# Density, volume per atom and formation energy for a set of crystals of space group C2/m

The table below lists the density, volume per atom and formation energy of 9 crystals of space group C2/m. All values were calculated with PBEsol in Quantum ESPRESSO.

| crystal | density (g/cm³) | volume per atom (Å³) | formation energy (eV/atom) |
|---|---|---|---|
| Mg2SiGeO6 | 4.689 | 8.69 | -2.407 |
| ZrHfV4N6 | 8.002 | 9.64 | -1.390 |
| ZrTi2N3 | 6.203 | 10.22 | -1.924 |
| CoSi | 6.824 | 10.59 | -0.610 |
| Ni2CuRu2 | 10.730 | 11.86 | 0.143 |
| CuAu2Pt3 | 19.194 | 15.04 | -0.040 |
| Ba2LaSbO6 | 6.548 | 16.01 | -2.684 |
| Hf4Al6AgAu | 9.570 | 17.07 | -0.477 |
| Mg3BiSb | 5.036 | 26.62 | -0.306 |

In most cases, a higher density goes together with a higher formation energy. A comparison of ZrHfV4N6 with Mg3BiSb runs against this tendency: ZrHfV4N6 has a higher density (8.002 g/cm³ against 5.036 g/cm³), and yet its formation energy, -1.390 eV/atom, is lower than the -0.306 eV/atom of Mg3BiSb.